### Fermi velocity and density of states near the Fermi level of crystals that contain ruthenium

We calculate the Fermi velocity and density of states near the Fermi level of 13 crystals that contain ruthenium with AM05, using Elk 10.4.9, and collect the results below. A prior PBEsol relaxation fixes the structures used here. The mean atomic mass does not come from the calculations. It follows directly from the formula.

```
crystal            mean atomic mass (u)  mean Fermi velocity (×10⁵ m/s)  DOS within 0.2 eV of the Fermi level (states/eV per atom)
ZrRu (CsCl type)                  96.15                           6.971                                                      0.304
AlRu (CsCl type)                  64.03                           5.664                                                      0.778
RuSi2 (fluorite)                  52.41                           5.654                                                      0.735
Al2NiRu (P4/mmm)                  53.43                           5.260                                                      0.357
ScRu (CsCl type)                  73.01                           5.254                                                      0.910
GaRu (CsCl type)                  85.40                           4.836                                                      0.884
NiRuGe2 (P4/mmm)                  76.26                           4.270                                                      0.501
TaRu2W (Pmmm)                    141.73                           4.264                                                      1.054
Hf2NiRu (P4/mmm)                 129.19                           4.111                                                      0.694
NbRu (CsCl type)                  96.99                           3.308                                                      1.525
AlNiCuRu (P4mm)                   62.57                           2.904                                                      0.983
NiPdPtRu (Pmmm)                  115.32                           2.859                                                      1.498
AlRu2Mo (Heusler)                 81.27                           2.338                                                      1.117
```

The density of states near the Fermi level and the Fermi velocity mostly move in opposite directions across the table. One exception is ScRu compared with Hf2NiRu. Its density of states near the Fermi level is higher (0.910 states/eV per atom against 0.694 states/eV per atom), while its Fermi velocity is higher (5.254 ×10⁵ m/s against 4.111 ×10⁵ m/s). At 1.525 states/eV per atom, the density of states near the Fermi level of NbRu is the highest in the set. ZrRu has the lowest, 0.304 states/eV per atom.